# Degree of spin polarisation near the Fermi level and Drude plasma energy of crystals of three elements

In the following table, 14 crystals of three elements are compared by their degree of spin polarisation near the Fermi level and Drude plasma energy. These values come from calculations with PBE in VASP.

| crystal | structure | degree of spin polarisation (%) | Drude plasma energy (eV) |
|---|---|---|---|
| MnGaCo2 | Heusler | 68 | 2.181 |
| LaCo2As2 | I4/mmm | 4 | 3.829 |
| FeRu2Si | Heusler | 53 | 4.360 |
| MnFe2Ni | P3m1 | 8 | 4.943 |
| AlCoAg | P3m1 | 47 | 5.069 |
| NiCuIr2 | P-6m2 | 15 | 5.136 |
| MnFe2Ni | P2/m | 26 | 5.441 |
| CoCu2Pt | Cmmm | 71 | 5.590 |
| Ni2CuPt | P-6m2 | 69 | 5.741 |
| FeCoNi2 | P-3m1 | 69 | 5.850 |
| Co2NiPd | P-6m2 | 71 | 6.012 |
| Co2PdPt | I4/mmm | 71 | 6.177 |
| CoRhRu2 | P-6m2 | 3 | 6.367 |
| Co2PtRh | Cmmm | 45 | 6.496 |

The Drude plasma energy and the degree of spin polarisation near the Fermi level do not seem to be related in any clear way for these crystals. Looking at the Drude plasma energy, the two ends of the range are Co2PtRh with 6.496 eV and MnGaCo2 with 2.181 eV. AlCoAg and NiCuIr2 have nearly the same Drude plasma energy (5.069 eV and 5.136 eV), but their degree of spin polarisation near the Fermi level is clearly different, 47 % for AlCoAg and 15 % for NiCuIr2. A mean Drude plasma energy of 4.188 eV is found for the 3 crystals that contain manganese, while the other crystals have a mean of 5.512 eV.